### Films that contain germanium: ionisation energy and band gap

For 19 films that contain germanium, I calculated the ionisation energy and band gap with r2SCAN, using VASP. The values are collected below. These values refer to structures relaxed beforehand with PBEsol.

<table>
<tr><th>crystal</th><th>crystal structure</th><th>film</th><th>ionisation energy (eV)</th><th>band gap (eV)</th></tr>
<tr><td>GeSnTe2(110)</td><td>P4/mmm</td><td>6.1 Å</td><td>3.915</td><td>0.348</td></tr>
<tr><td>Sc2GeTe3Se(010)</td><td>Imm2</td><td>8.7 Å</td><td>4.514</td><td>0.415</td></tr>
<tr><td>SiGeSn(100)</td><td>C2/m</td><td>18.6 Å, H-capped</td><td>4.468</td><td>0.508</td></tr>
<tr><td>GeTe(11-20)</td><td>R3m</td><td>10.4 Å</td><td>4.797</td><td>0.625</td></tr>
<tr><td>Ge3N4(0001)</td><td>P6_3/m</td><td>4.6 Å</td><td>6.307</td><td>0.642</td></tr>
<tr><td>Sc2GeTe4(100)</td><td>I-4m2</td><td>14.6 Å</td><td>4.838</td><td>0.645</td></tr>
<tr><td>SiGe(100)</td><td>Iba2</td><td>6.8 Å, H-capped</td><td>4.381</td><td>0.801</td></tr>
<tr><td>CdCu2GeSe4(100)</td><td>I-42m</td><td>5.7 Å</td><td>5.418</td><td>1.009</td></tr>
<tr><td>MgGeAs2(110)</td><td>I-42d</td><td>8.4 Å</td><td>5.415</td><td>1.047</td></tr>
<tr><td>SiGeSn2(11-20)</td><td>R3m</td><td>6.4 Å, H-capped</td><td>4.879</td><td>1.350</td></tr>
<tr><td>SiGeO4(001)</td><td>P-42_1m</td><td>16.7 Å</td><td>6.711</td><td>1.498</td></tr>
<tr><td>SiGe2(11-20)</td><td>P3m1</td><td>5.9 Å, H-capped</td><td>4.821</td><td>1.764</td></tr>
<tr><td>ZnGeN2(010)</td><td>P2_1/c</td><td>9.6 Å</td><td>6.045</td><td>1.806</td></tr>
<tr><td>GeSn(110)</td><td>zinc blende</td><td>4.3 Å, H-capped</td><td>5.038</td><td>1.823</td></tr>
<tr><td>MgGeN2(100)</td><td>Pna2_1</td><td>13.7 Å</td><td>5.041</td><td>1.829</td></tr>
<tr><td>Si3Ge2(001)</td><td>C2/m</td><td>5.3 Å, H-capped</td><td>5.423</td><td>2.466</td></tr>
<tr><td>GeO2(0001)</td><td>P3_221</td><td>7.6 Å</td><td>8.647</td><td>3.354</td></tr>
<tr><td>MgGeO3(0001)</td><td>R-3</td><td>4.6 Å</td><td>5.295</td><td>3.975</td></tr>
<tr><td>ZrGeO4(001)</td><td>–</td><td>10 Å, O at the surface</td><td>7.859</td><td>4.491</td></tr>
</table>

The ionisation energy ranges from 3.915 eV for GeSnTe2(110) to 8.647 eV for GeO2(0001). As a rule, though not without exceptions, a larger band gap goes together with a higher ionisation energy in this table. One departure from the trend: SiGe2(11-20) has a larger band gap than Ge3N4(0001) (1.764 eV versus 0.642 eV), while its ionisation energy is lower (4.821 eV versus 6.307 eV). Of the crystals listed, 4 contain oxygen. Their mean ionisation energy is 7.128 eV, while the others have a mean of 5.020 eV.